Calculated work function and density of states near the Fermi level: films with (001) faces

The work function and density of states near the Fermi level in the following table are calculated values. They were obtained with PBEsol in GPAW for 10 films with (001) faces. Before these calculations, the structures had been relaxed with another method, r2SCAN.

```
crystal,crystal structure,film,work function (eV),DOS within 0.2 eV of the Fermi level (states/eV per atom)
Ta8Au(001),I4/mmm,5.1 Å,3.814,1.3
TaAg(001),P4/nmm,18.1 Å,4.623,1.1
Ti2NbWO8(001),Immm,6.8 Å,4.702,0.9
TiTa2C3(001),Immm,4.7 Å,4.306,0.7
GaP(001),rock salt,5.1 Å,5.293,0.6
VC(001),rock salt,22.6 Å,4.368,0.6
PtSn4(001),Ccce,12.8 Å,4.239,0.5
YS(001),rock salt,16.4 Å,2.528,0.4
Au8Pt(001),I4/mmm,8.1 Å,5.062,0.3
YSb(001),rock salt,15.3 Å,4.139,0.1
```

With 5.293 eV, the work function of GaP(001) is the largest in this table. The work function of YS(001), 2.528 eV, is the smallest. In this table, the density of states near the Fermi level and the work function show no clear relation.